### Computed mean nearest-neighbour distance and surface energy for films with (001) faces

For 10 films with (001) faces we calculated the mean nearest-neighbour distance and surface energy with CHGNet 0.3.0, using the chgnet package. The results are collected in the table below.

```
crystal      crystal structure    film  mean nearest-neighbour distance (Å)  surface energy (J/m²)
Co(001)                    fcc   8.7 Å                                 2.41                  1.612
ZrPt(001)                 Cmcm   6.4 Å                                 2.74                  1.107
MgSiO3(001)               Pnma   9.7 Å                                 1.83                  0.963
CoSi(001)                P2_13  11.1 Å                                 2.30                  0.935
CdO(001)              P4_2/mnm   7.2 Å                                 2.14                  0.659
FeSb2(001)                Pnnm   6.2 Å                                 2.48                  0.505
Au(001)                    fcc  10.4 Å                                 2.88                  0.425
GeSnO4(001)             I4_1/a   5.4 Å                                 1.85                  0.355
NaVO3(001)                C2/c  11.2 Å                                 1.84                  0.345
GaP(001)             rock salt   5.1 Å                                 2.46                  0.052
```

The largest mean nearest-neighbour distance in the table is that of Au(001) (2.88 Å), and the smallest is that of MgSiO3(001) (1.83 Å). No clear relationship between the surface energy and the mean nearest-neighbour distance is apparent in this table.